## Results for crystals of four elements: band gaps

For 12 crystals of four elements, I calculated the band gaps with revTPSS in VASP, and the results are in the table below. Before these calculations, I relaxed the structures with PBE. Unlike the other columns, the mean atomic mass is simply worked out from the formula.

```
crystal             band gap (eV)  mean atomic mass (u)
ZnGaHgBi2 (P2/m)              0.0                150.73
Ba3ZnP2S (P4/mmm)             0.3                 81.63
HfTiPb2O6 (Amm2)              2.3                 73.68
Ba2ZrPbO6 (P4/mmm)            0.3                 66.91
BaZrFe4P4 (C2/m)              0.0                 57.58
BaCaSO (R3m)                  2.2                 56.37
Y2AlIn2N5 (Imm2)              1.3                 50.45
YScInN3 (I4mm)                0.7                 48.45
YSc2In2N5 (I4mm)              0.7                 47.85
AlInCdO4 (Imma)               1.4                 45.46
FeCoNi2B4 (Pm)                0.0                 34.43
Al4CdSnO8 (F-43m)             1.1                 33.36
```

As far as this table goes, knowing the mean atomic mass tells you little about the band gap.

These results don't settle which of the crystals can be made. A few of them exist only on paper.